This table records the calculated elastic constant C33, formation energy and elastic constant C44 for 12 crystals that contain selenium. All calculations were done with PBEsol+D3 in SIESTA 5.4.2.

| crystal | C33 (GPa) | formation energy (eV/atom) | C44 (GPa) |
|---|---|---|---|
| SrMgSe2 (R-3m) | 98.6 | -1.749 | 39 |
| MgZnSe2 (R3m) | 97.7 | -0.883 | 14 |
| MgZnSe2 (P3m1) | 99.8 | -0.883 | 12 |
| Al2SeS (P6_3mc) | 51.5 | -0.820 | 12 |
| Al4Se3S (P3m1) | 45.0 | -0.770 | 12 |
| AlTlSe2 (I4/mcm) | 102.6 | -0.769 | 18 |
| In2TeSe (R3m) | 45.5 | -0.393 | 13 |
| In2TeSe (P6_3mc) | 51.4 | -0.379 | 11 |
| ZnSnSe2 (R3m) | 63.0 | -0.344 | 11 |
| Zn2TeSe (P3m1) | 108.6 | -0.339 | 18 |
| Zn3Te2Se (P3m1) | 96.3 | -0.299 | 18 |
| As2Te2Se (R-3m) | 66.7 | -0.080 | 42 |

The values did not reveal any clear link between the elastic constant C44 and the formation energy. The formation energy ranged from -1.749 eV/atom for SrMgSe2 to -0.080 eV/atom for As2Te2Se, so these two crystals had the lowest and the highest formation energy in the set.